The formation energy, mean nearest-neighbour distance and density of crystals that contain tungsten

None of the numbers in this table were measured. They are the formation energy, mean nearest-neighbour distance and density of 16 crystals that contain tungsten, computed with rev-vdW-DF2 in VASP 6.6.1.

```
crystal,structure,formation energy (eV/atom),mean nearest-neighbour distance (Å),density (g/cm³)
WPI,P-6m2,0.219,2.6309,9.292
WSe3,P4/mbm,0.097,2.3125,5.018
NbW2MoTe8,Pmm2,-0.197,2.7413,8.518
W2Te3S,P3m1,-0.228,2.6374,9.285
W3SnTe2Se6,P-6m2,-0.240,2.6448,8.428
W2Mo2Te6SeS,Pm,-0.298,2.6072,8.265
WSn3Se5S3,P3m1,-0.334,2.6239,6.034
Nb3WTe7S,Pm,-0.389,2.7287,7.586
TiW3Te3Se5,P3m1,-0.461,2.6155,8.416
TiWTe2S2,P-6m2,-0.657,2.6100,7.073
ZnCu2WO4,P4/mmm,-0.691,2.0696,8.816
WMoSe3S,P3m1,-0.699,2.5020,7.640
Ti2WMoSe8,P-6m2,-0.807,2.5542,6.579
NbWMo2S8,Pmm2,-1.059,2.4192,5.535
WSiAs2O8,Pm,-1.822,1.7403,4.592
TaWO4,I-4m2,-2.371,2.0016,10.453
```

The mean nearest-neighbour distance ranges from 1.7403 Å for WSiAs2O8 up to 2.7413 Å for NbW2MoTe8. The formation energy and the mean nearest-neighbour distance are broadly linked, in that crystals with a higher formation energy mostly show a larger mean nearest-neighbour distance.

Compare WSe3 and Nb3WTe7S: the formation energy is higher for WSe3 (0.097 eV/atom, against -0.389 eV/atom), while the mean nearest-neighbour distance is smaller (2.3125 Å, against 2.7287 Å). The crystals ZnCu2WO4 and WMoSe3S have nearly the same formation energy, -0.691 eV/atom and -0.699 eV/atom, yet their mean nearest-neighbour distance differs clearly: 2.0696 Å against 2.5020 Å.